Density of states near the Fermi level and distance to the site's neighbours of point defects in crystals that contain tungsten

Below are 13 point defects in crystals that contain tungsten. For each one the table gives the density of states near the Fermi level and distance to the site's neighbours, as calculated with PBE in the unnamed plane-wave code.

| crystal | crystal structure | defect | DOS within 0.4 eV of the Fermi level (states/eV per atom) | mean distance to neighbours (Å) |
|---|---|---|---|---|
| W2MoSi6 | Fmmm | Zr-doped, cell of 27 atoms | 0.2 | 2.69 |
| WSiGe | Cm | 20% Sb | 0.2 | 2.76 |
| CrAl10W | P312 | Ge-doped, cell of 36 atoms | 0.3 | 2.81 |
| IrWO5 | Amm2 | Ta-doped, cell of 28 atoms | 0.3 | 1.99 |
| Ti3WC4 | R-3m | Zr-doped, cell of 32 atoms | 0.3 | 2.25 |
| WMoN2 | P6_3/mmc | C-doped, cell of 32 atoms | 0.4 | 2.18 |
| WN | WC type | 5.56% Sb | 0.4 | 2.43 |
| TaWMoP3 | P3m1 | As-doped, cell of 24 atoms | 0.4 | 2.57 |
| TaWMoN3 | R3 | Bi-doped, +0.75% biaxial strain in the (0001) plane, cell of 24 atoms | 0.4 | 2.45 |
| TiWSi2 | P-6m2 | Mo-doped, cell of 36 atoms | 0.5 | 2.57 |
| W3Mo | Cmmm | 25% Cr | 0.5 | 2.72 |
| W2B | I4/mcm | 6.25% Re, −2% biaxial strain in the (001) plane | 0.6 | 2.75 |
| Ti9WGe6 | Amm2 | Si-doped, cell of 32 atoms | 0.8 | 2.72 |

There is no obvious link between distance to the site's neighbours and density of states near the Fermi level among these crystals. The distance to the site's neighbours of Zr-doped W2MoSi6 is 2.69 Å, almost the same as the 2.72 Å of Si-doped Ti9WGe6. Their density of states near the Fermi level values are clearly apart, though, at 0.2 states/eV per atom and 0.8 states/eV per atom.